Here are 14 crystals that contain zirconium. We calculated their density of states near the Fermi level and mean nearest-neighbour distance with LDA, using Quantum ESPRESSO. Don't count the mean atomic mass as a result. It comes from the formula alone.

```
crystal,structure,DOS within 0.2 eV of the Fermi level (states/eV per atom),mean nearest-neighbour distance (Å),mean atomic mass (u)
ZrH,P4_2/mmc,0.56,2.011,46
ZrClF,P6_3/mmc,0.95,2.199,49
ZrHf4N5,I4/mmm,0.30,2.230,88
Zr2HfCN2,I4/mmm,0.25,2.263,67
ZrP2,P6/mmm,0.60,2.512,51
ZrWSi2,Pmmm,0.55,2.607,83
ZrVSi2,Pmmm,0.73,2.624,50
Zr2Ni,I4/mcm,0.97,2.647,80
ZrSi,rock salt,0.24,2.650,60
ZrGaIr4,F-43m,0.97,2.703,155
Zr3Au,Pm-3n,1.06,2.781,118
Zr3Hg,Pm-3n,0.68,2.816,119
ZrAl3,Cu3Au type,0.44,2.855,43
ZrAu2,I4/mmm,0.53,2.859,162
```

What about the mean atomic mass and the density of states near the Fermi level? In this table I don't see a clear link between them. Zr3Au and Zr3Hg have nearly equal mean atomic masses, 118 u and 119 u. Their densities of states near the Fermi level differ clearly, 1.06 states/eV per atom and 0.68 states/eV per atom. For the density of states near the Fermi level, the two ends are Zr3Au at 1.06 states/eV per atom and ZrSi at 0.24 states/eV per atom.